# Calculated bulk modulus and volume per atom of crystals of three elements

Each row of the table is one of 15 crystals of three elements. The columns give the bulk modulus and volume per atom. These are results of MACE-MPA-0 calculations in MACE 0.3.16.

| crystal | bulk modulus (GPa) | volume per atom (Å³) |
|---|---|---|
| TaV2N3 (P-6m2) | 254 | 9.532 |
| Mg4CuO5 (I4/m) | 156 | 9.648 |
| SiCO4 (Cc) | 62 | 11.110 |
| Co6NiRu (Pm) | 209 | 11.411 |
| TiTaO4 (I-4m2) | 124 | 12.542 |
| NbCo2Ru (P4/mmm) | 240 | 13.084 |
| Co3CuAg2 (P3m1) | 127 | 13.698 |
| Mn3Cu3Sn2 (P-6m2) | 73 | 15.034 |
| ScNbNi2 (Pm) | 133 | 15.405 |
| Mg5ZnS6 (Cmmm) | 72 | 17.564 |
| Y3InO (Pm-3m) | 71 | 22.435 |
| AlInP2 (R3m) | 84 | 23.552 |
| BaTiSe3 (cubic perovskite) | 51 | 25.912 |
| Sr2MgPd2 (C2/c) | 39 | 26.446 |
| BaAuBi (P6_3/mmc) | 36 | 33.362 |

Crystals with a higher bulk modulus mostly have a smaller volume per atom. The tendency does not hold for ScNbNi2 and SiCO4. The bulk modulus of ScNbNi2 is 133 GPa, that of SiCO4 is 62 GPa. The volume per atom of ScNbNi2 is 15.405 Å³, that of SiCO4 is 11.110 Å³, so it is larger for ScNbNi2. Group the crystals by whether they contain cobalt. There are 3 that do, with a mean bulk modulus of 192 GPa. The others have a mean bulk modulus of 96 GPa.